The table holds calculated elastic constant C11, Fermi velocity and elastic constant C12. It covers 10 crystals of two elements. The calculations used RPBE in GPAW.

```
crystal	C11 (GPa)	mean Fermi velocity (×10⁵ m/s)	C12 (GPa)
HfRu (CsCl type)	352.1	6.59	103.7
TaC (zinc blende)	313.4	6.83	166.1
ScRu (CsCl type)	225.9	4.84	85.2
HfPt (CsCl type)	194.3	5.97	156.3
AlP (rock salt)	185.4	6.30	55.4
NiSi2 (fluorite)	173.0	6.86	120.5
ScPt (CsCl type)	168.6	6.89	108.1
InAs (rock salt)	116.6	7.81	26.5
TaGe (zinc blende)	92.1	3.71	79.3
ScGa (CsCl type)	83.7	4.16	63.8
```

There is no clear link between the Fermi velocity and the elastic constant C11 in these data. The highest Fermi velocity belongs to InAs, at 7.81 ×10⁵ m/s. The lowest Fermi velocity belongs to TaGe, at 3.71 ×10⁵ m/s. TaC and ScPt have nearly the same Fermi velocity: 6.83 ×10⁵ m/s and 6.89 ×10⁵ m/s. Their elastic constant C11 differs clearly: 313.4 GPa and 168.6 GPa.